Sheets that contain chlorine: mean nearest-neighbour distance, layer spacing and band gap

The table holds 8 sheets that contain chlorine. It lists their mean nearest-neighbour distance, layer spacing and band gap. GPAW 26.7.0 was used to compute these with PBE+D3(BJ).

| crystal | form | mean nearest-neighbour distance (Å) | layer spacing (Å) | band gap (eV) |
|---|---|---|---|---|
| CaCl2 | turned 180°, Cl over Cl | 2.74 | 6.51 | 5.6 |
| ZrCl | turned 180°, Cl over Zr | 2.62 | 8.87 | 0.0 |
| CdHgPCl | 3 layers | 2.55 | 7.03 | 0.0 |
| TiAsCl | 3 layers | 2.50 | 5.95 | 0.4 |
| NiBrCl | turned 180°, Cl over Cl | 2.45 | 5.92 | 0.4 |
| TiCl3 | 2 layers | 2.41 | 5.91 | 0.0 |
| CuBrCl | 2 layers | 2.33 | 5.71 | 0.0 |
| CuCl | 3 layers | 2.17 | 5.75 | 2.3 |

CaCl2 has the largest mean nearest-neighbour distance in the table, at 2.74 Å. CuCl has the smallest, at 2.17 Å. The layer spacing mostly grows with the mean nearest-neighbour distance. A few crystals may break this pattern. Compare CaCl2 with ZrCl. The mean nearest-neighbour distance is larger for CaCl2, at 2.74 Å against 2.62 Å. The layer spacing of CaCl2, 6.51 Å, is nevertheless smaller than that of ZrCl, 8.87 Å.